## Point defects in crystals that contain tantalum compared by distance to the site's neighbours and maximum atomic spin moment

The 10 point defects in crystals that contain tantalum in the table below are compared by their distance to the site's neighbours and maximum atomic spin moment. Every entry is a calculated value, obtained with PBE as implemented in Quantum ESPRESSO 7.5.

| crystal | crystal structure | defect | mean distance to neighbours (Å) | max. spin moment of an atom (μB) |
|---|---|---|---|---|
| TaInSi2O8 | I-4m2 | Pb-doped, cell of 48 atoms | 2.3500 | 0.19 |
| Li5TaO5 | C2/m | 10% F | 2.1994 | 0.19 |
| LiTaO3 | R3c | 25% Hf | 2.0823 | 0.22 |
| Ba2ScTaO6 | Amm2 | 16.7% P | 2.5616 | 0.39 |
| TaCo2 | cubic Laves | Pt-doped, cell of 24 atoms | 2.4750 | 0.41 |
| Ta2O5 | Cmmm | 5% P | 2.3858 | 0.41 |
| Ta2NbVO10 | Pm | 5% N | 2.0149 | 0.51 |
| Ba2LaTaO6 | R-3 | 8.33% N | 2.0760 | 0.59 |
| TaNbO5 | Pmc2_1 | 10% N | 2.0060 | 0.62 |
| TiTa2NiO8 | Imm2 | W-doped, cell of 36 atoms | 1.9503 | 1.43 |

A larger maximum atomic spin moment usually goes along with a smaller distance to the site's neighbours, although the pattern is not strict. The tendency does not hold everywhere. For Pt-doped TaCo2, the maximum atomic spin moment is 0.41 μB, above the 0.19 μB of Li5TaO5 with 10% F, but the distance to the site's neighbours of Pt-doped TaCo2, 2.4750 Å, is larger than that of Li5TaO5 with 10% F, 2.1994 Å. Among these crystals, Ba2ScTaO6 with 16.7% P has the largest distance to the site's neighbours, at 2.5616 Å, and W-doped TiTa2NiO8 the smallest, at 1.9503 Å.